For each of 12 crystals that contain magnesium, the table gives the Young's modulus and minimum optical phonon frequency, computed with PET-OMat-S+D3(BJ) using the UPET code.

```
crystal      structure  Young's modulus (GPa)  min. optical phonon at Γ (cm⁻¹)
MgPb3I8           P2/m                   17.4                             19.3
MgHgBr2Cl2          Cm                   21.5                             48.7
MgMnTe2           P3m1                   26.4                             30.4
Mg3Te2Se          P3m1                   31.9                             21.0
Mg4Te3S             Cm                   32.7                             34.5
Mg3Cd3Te4S2         Pm                   35.0                             22.2
MgZnCl4           C2/m                   35.4                             55.0
Mg3Zn3Te5S        P3m1                   43.3                             20.5
MgCd5SeS5           Cm                   43.7                             36.9
MgZn2SeS2         P3m1                   63.9                             49.8
NaLaMg4As4        P2/m                   84.2                             81.2
MgZnO2            P3m1                  118.6                            129.6
```

The Young's modulus spans the range from 17.4 GPa for MgPb3I8 to 118.6 GPa for MgZnO2. On the whole, crystals with a higher minimum optical phonon frequency also have a higher Young's modulus, though the rule is not strict. The comparison of MgHgBr2Cl2 with Mg3Zn3Te5S goes against the trend. With 48.7 cm⁻¹ to 20.5 cm⁻¹, MgHgBr2Cl2 has the higher minimum optical phonon frequency, but with 21.5 GPa to 43.3 GPa, its Young's modulus is the lower of the two.